## Table of maximum atomic spin moment, substitution energy and maximum gap near the Fermi level for point defects in crystals that contain oxygen

We consider 13 point defects in crystals that contain oxygen. Their maximum atomic spin moment, substitution energy and maximum gap near the Fermi level were computed in Quantum ESPRESSO 7.5 at the PBEsol level and are listed below.

```json
[
  {"crystal": "SrLaGaO4", "crystal structure": "I4mm", "defect": "Zn-doped, cell of 35 atoms", "max. spin moment of an atom (μB)": 0.144, "substitution energy (eV)": 2.92, "max. gap near the Fermi level (eV)": 2.7},
  {"crystal": "Al2AsPO8", "crystal structure": "I-4", "defect": "Hg-doped, cell of 24 atoms", "max. spin moment of an atom (μB)": 0.171, "substitution energy (eV)": 8.85, "max. gap near the Fermi level (eV)": 2.9},
  {"crystal": "TiSiO4", "crystal structure": "P321", "defect": "B-doped, cell of 36 atoms", "max. spin moment of an atom (μB)": 0.185, "substitution energy (eV)": 4.24, "max. gap near the Fermi level (eV)": 3.3},
  {"crystal": "Al4GeO8", "crystal structure": "C2/m", "defect": "Mg-doped, cell of 26 atoms", "max. spin moment of an atom (μB)": 0.186, "substitution energy (eV)": 3.25, "max. gap near the Fermi level (eV)": 3.8},
  {"crystal": "Si2N2O", "crystal structure": "Cmc2_1", "defect": "As-doped, cell of 30 atoms", "max. spin moment of an atom (μB)": 0.286, "substitution energy (eV)": 6.85, "max. gap near the Fermi level (eV)": 2.9},
  {"crystal": "MgO", "crystal structure": "rock salt", "defect": "P-doped, cell of 32 atoms", "max. spin moment of an atom (μB)": 0.314, "substitution energy (eV)": 9.49, "max. gap near the Fermi level (eV)": 3.0},
  {"crystal": "Si2SnO6", "crystal structure": "C2", "defect": "P-doped, cell of 36 atoms", "max. spin moment of an atom (μB)": 0.351, "substitution energy (eV)": 6.10, "max. gap near the Fermi level (eV)": 1.1},
  {"crystal": "Ta2O5", "crystal structure": "Pbam", "defect": "As-doped, cell of 28 atoms", "max. spin moment of an atom (μB)": 0.393, "substitution energy (eV)": 5.54, "max. gap near the Fermi level (eV)": 0.8},
  {"crystal": "SnSiO4", "crystal structure": "P2_1", "defect": "N-doped, cell of 24 atoms", "max. spin moment of an atom (μB)": 0.502, "substitution energy (eV)": 5.23, "max. gap near the Fermi level (eV)": 1.1},
  {"crystal": "BaSrTi2O6", "crystal structure": "Amm2", "defect": "N-doped, cell of 30 atoms", "max. spin moment of an atom (μB)": 0.518, "substitution energy (eV)": 5.10, "max. gap near the Fermi level (eV)": 1.0},
  {"crystal": "TiO2", "crystal structure": "C2", "defect": "N-doped, cell of 24 atoms", "max. spin moment of an atom (μB)": 0.559, "substitution energy (eV)": 5.43, "max. gap near the Fermi level (eV)": 2.2},
  {"crystal": "Na2Mn3O7", "crystal structure": "P-1", "defect": "N-doped, cell of 24 atoms", "max. spin moment of an atom (μB)": 2.358, "substitution energy (eV)": 3.58, "max. gap near the Fermi level (eV)": 0.4},
  {"crystal": "K2V2MnO7", "crystal structure": "P-42_1m", "defect": "Zr-doped, cell of 24 atoms", "max. spin moment of an atom (μB)": 3.391, "substitution energy (eV)": -0.64, "max. gap near the Fermi level (eV)": 0.4}
]
```

An inverse trend is visible. Crystals with a larger maximum gap near the Fermi level mostly show a smaller maximum atomic spin moment. Mg-doped Al4GeO8 is an exception. Its maximum gap near the Fermi level is larger than that of Zn-doped SrLaGaO4 (3.8 eV against 2.7 eV). Yet its maximum atomic spin moment, 0.186 μB, is larger than that of Zn-doped SrLaGaO4, 0.144 μB. The maximum atomic spin moment reaches its maximum for Zr-doped K2V2MnO7 and its minimum for Zn-doped SrLaGaO4. The two values are 3.391 μB and 0.144 μB. Here the defects carry no charge. Their energies are referenced to the pure elements, with which atoms are exchanged.